Maximum zone-centre phonon frequency without LO shift and volume per atom of selected crystals that contain gallium

Below, 19 crystals that contain gallium with their maximum zone-centre phonon frequency without LO shift and volume per atom, each value calculated at the PET-OMAD-S level in UPET.

| crystal | structure | max. phonon at Γ, no LO shift (cm⁻¹) | volume per atom (Å³) |
|---|---|---|---|
| TaGaCu2 | Heusler | 187.3 | 13.63 |
| Ga4BiSb3 | Amm2 | 208.0 | 29.25 |
| Ga8Sb3As5 | Cm | 255.9 | 24.82 |
| Sc2Ta2GaAs | F222 | 295.3 | 17.62 |
| AlGaInSb3 | Imm2 | 312.5 | 30.65 |
| Ga2SbP | R3m | 338.0 | 24.10 |
| Ga2SbP | I-42d | 348.8 | 23.79 |
| GaIn4CuS8 | F-43m | 365.1 | 20.87 |
| Al3GaAs2P2 | Fmm2 | 412.0 | 21.57 |
| AlGaAu2S4 | I-4 | 415.1 | 20.66 |
| GaInSbN | P3m1 | 523.1 | 21.43 |
| Sc3GaIn3N7 | R3m | 635.6 | 11.51 |
| Ga4In3N7 | R3m | 681.1 | 13.12 |
| Sc3GaInN5 | I4mm | 700.0 | 11.18 |
| Sc2Al2Ga2InN7 | Imm2 | 716.5 | 10.16 |
| Sc3Al3Ga2N8 | Cmm2 | 734.7 | 12.03 |
| Y2ScGaN4 | P4mm | 735.1 | 12.57 |
| Y3GaIn2N6 | P4mm | 757.9 | 13.11 |
| Al2GaInN4 | P3m1 | 793.1 | 11.90 |

Crystals with a higher maximum zone-centre phonon frequency without LO shift tend to have a smaller volume per atom, though not without exceptions. Ga2SbP (I-42d) and TaGaCu2 do not fit the tendency. The maximum zone-centre phonon frequency without LO shift of Ga2SbP (I-42d) is higher (348.8 cm⁻¹ against 187.3 cm⁻¹), while its volume per atom is larger (23.79 Å³ against 13.63 Å³). A further exception is Al3GaAs2P2 against Sc2Ta2GaAs. Al3GaAs2P2 has 412.0 cm⁻¹ for maximum zone-centre phonon frequency without LO shift and Sc2Ta2GaAs has 295.3 cm⁻¹, so Al3GaAs2P2 has the higher maximum zone-centre phonon frequency without LO shift, while the volume per atom of Al3GaAs2P2 (21.57 Å³) is larger than that of Sc2Ta2GaAs (17.62 Å³). Volume per atom ranges from 10.16 Å³ for Sc2Al2Ga2InN7 to 30.65 Å³ for AlGaInSb3.